Listed are 8 crystals of space group P2_1/c with their maximum atomic spin moment, band gap on the k-point mesh and volume per atom, as calculated with PBE+U in VASP. Zero stands for any gap under 0.1 eV. Unlike the other quantities, the mean atomic mass is taken from the formula rather than calculated.

| crystal | max. spin moment of an atom (μB) | gap on the k-point mesh (eV) | volume per atom (Å³) | mean atomic mass (u) |
|---|---|---|---|---|
| Lu2CrFeO6 | 4.27 | 2.3 | 11.0 | 55 |
| NaNi2P2O8 | 1.76 | 0.0 | 11.6 | 25 |
| V2NiP2O10 | 1.80 | 1.6 | 11.7 | 26 |
| YNbMn2O6 | 4.59 | 2.6 | 12.5 | 39 |
| K4Fe2O5 | 4.11 | 2.9 | 17.5 | 32 |
| Gd2S2O | 6.86 | 2.5 | 20.3 | 79 |
| EuNiGe | 6.73 | 0.0 | 21.3 | 94 |
| GdSBr | 6.87 | 2.7 | 27.4 | 90 |

- The largest volume per atom, 27.4 Å³, belongs to GdSBr, the smallest, 11.0 Å³, to Lu2CrFeO6.
- A larger volume per atom tends to go with a larger maximum atomic spin moment.
- The tendency does not hold for V2NiP2O10 and Lu2CrFeO6: the volume per atom of V2NiP2O10 is larger (11.7 Å³ against 11.0 Å³), while its maximum atomic spin moment is smaller (1.80 μB against 4.27 μB).